## Table of formation energy and lattice parameter b: crystals of space group Pm that contain carbon

For 6 crystals of space group Pm that contain carbon we have calculated the formation energy and lattice parameter b with r2SCAN, and the runs were done in the unnamed code. The results are tabulated below.

| crystal | formation energy (eV/atom) | b (Å) |
|---|---|---|
| Ta4Nb3MoC6 | −0.631 | 3.1198 |
| Ta2NbMoC3 | −0.509 | 3.1149 |
| Si7GeC8 | −0.266 | 3.0957 |
| Si7SnC8 | −0.154 | 3.1347 |
| Si7PbC8 | −0.031 | 3.1479 |
| Si4GeSnC2 | 0.308 | 3.6112 |

By and large, the lattice parameter b rises with the formation energy. Crystals whose formation energy is higher tend to have a lattice parameter b that is larger. Compare Si7GeC8 and Ta4Nb3MoC6. Although Si7GeC8 has the higher formation energy (−0.266 eV/atom, with −0.631 eV/atom for Ta4Nb3MoC6), its lattice parameter b is smaller, at 3.0957 Å against 3.1198 Å.